## Computed minimum direct gap and effective electron mass for crystals of space group Cm

For 11 crystals of space group Cm, minimum direct gap and effective electron mass were calculated with PBE, using CP2K. The results are tabulated below. The crystal structures used here had been relaxed with LDA.

| crystal | minimum direct gap (eV) | electron mass (mₑ) |
|---|---|---|
| In2Cd3GeO8 | 0.6 | 0.153 |
| GaInS3 | 1.3 | 0.173 |
| SiGeN2O | 3.8 | 0.472 |
| La3ScO6 | 3.7 | 2.226 |
| AlGa2InAs4 | 0.6 | 0.047 |
| Y2HfSiO7 | 5.1 | 0.496 |
| TiZnWO6 | 2.7 | 1.510 |
| GaInSe3 | 0.7 | 0.176 |
| Al2Ga3InN6 | 2.0 | 0.213 |
| LiAsSe2 | 0.5 | 0.073 |
| GaAlSb2 | 0.4 | 0.089 |

At the top of the effective electron mass range is La3ScO6 with 2.226 mₑ. At the bottom is AlGa2InAs4 with 0.047 mₑ. Minimum direct gap and effective electron mass tend to rise together: where minimum direct gap is larger, effective electron mass is usually larger.

SiGeN2O and TiZnWO6 go against this tendency. SiGeN2O has the larger minimum direct gap (3.8 eV against 2.7 eV), yet its effective electron mass is smaller: 0.472 mₑ against 1.510 mₑ. Averaged over the 5 crystals that contain oxygen, effective electron mass is 0.971 mₑ. Over the remaining crystals it is 0.129 mₑ.

These calculations do not show whether every one of these crystals can be made. Some exist only on paper.